Here we collect 18 crystals that contain lanthanum and their volume per atom, band gap and density. Every value was calculated with r2SCAN+D3(BJ)-ATM, using the unnamed plane-wave code.

| crystal | volume per atom (Å³) | band gap (eV) | density (g/cm³) |
|---|---|---|---|
| LaZnTl (P6_3/mmc) | 25.85 | 0.000 | 8.8 |
| LaS (rock salt) | 25.24 | 0.000 | 5.6 |
| La4SeS3 (Pm-3m) | 25.98 | 0.000 | 5.8 |
| La4Se3S (Pm-3m) | 27.42 | 0.000 | 6.2 |
| LaRu4P12 (Im-3) | 15.39 | 0.000 | 5.8 |
| LaAuSn (P6_3mc) | 26.01 | 0.000 | 9.7 |
| LaSe (rock salt) | 28.12 | 0.000 | 6.4 |
| La2SeS (P4/mmm) | 26.71 | 0.000 | 6.0 |
| LaAgSO (P3m1) | 21.94 | 0.329 | 5.6 |
| Li3LaBi2 (P-3m1) | 24.08 | 0.375 | 6.6 |
| Ba2LaRuO6 (P-1) | 15.59 | 0.976 | 6.5 |
| La4S3N2 (Pnnm) | 23.43 | 1.408 | 5.4 |
| LaTaSi2O8 (I-4m2) | 11.74 | 3.440 | 5.9 |
| LaY3Al4O12 (Im-3m) | 10.14 | 3.562 | 5.8 |
| K2La2ZrSn3O12 (I4mm) | 13.48 | 3.623 | 6.1 |
| LaLuAl2O6 (P4/mmm) | 10.25 | 3.744 | 7.5 |
| KLaZrSnO6 (I4/mmm) | 13.65 | 4.435 | 5.9 |
| LaGaO3 (R-3c) | 11.72 | 4.517 | 7.3 |

There is a rough trend that the band gap is smaller where the volume per atom is larger. Li3LaBi2 and LaRu4P12 go the other way. Although the volume per atom of Li3LaBi2 (24.08 Å³) is larger than that of LaRu4P12 (15.39 Å³), the band gap of Li3LaBi2 (0.375 eV) is larger than that of LaRu4P12 (0.000 eV). Crystals that contain oxygen (8 of them) have a mean band gap of 3.078 eV, compared with 0.178 eV for the others.